Band gap and density of crystals of space group Imma that contain tin

Here we compare 6 crystals of space group Imma that contain tin. For each one the table gives the band gap and density. The values come from PBE calculations in CP2K 2026.2.

```
crystal    band gap (eV)  density (g/cm³)
TiSnS4               0.0            3.615
Si5Sn2               0.0            3.768
BaZrSn2O7            2.1            6.182
HfSnS4               0.2            4.891
TiSnSe4              0.0            5.099
ZnCdSnO4             0.2            6.296
```

At the top of the density scale stands ZnCdSnO4, with 6.296 g/cm³. At the bottom stands TiSnS4, with 3.615 g/cm³. The density and the band gap tend to rise together. A higher density usually goes with a larger band gap. HfSnS4 has a density of 4.891 g/cm³ and a band gap of 0.2 eV. TiSnSe4 has a higher density, 5.099 g/cm³. Its band gap, 0.0 eV, is nonetheless smaller. This pair goes against the trend.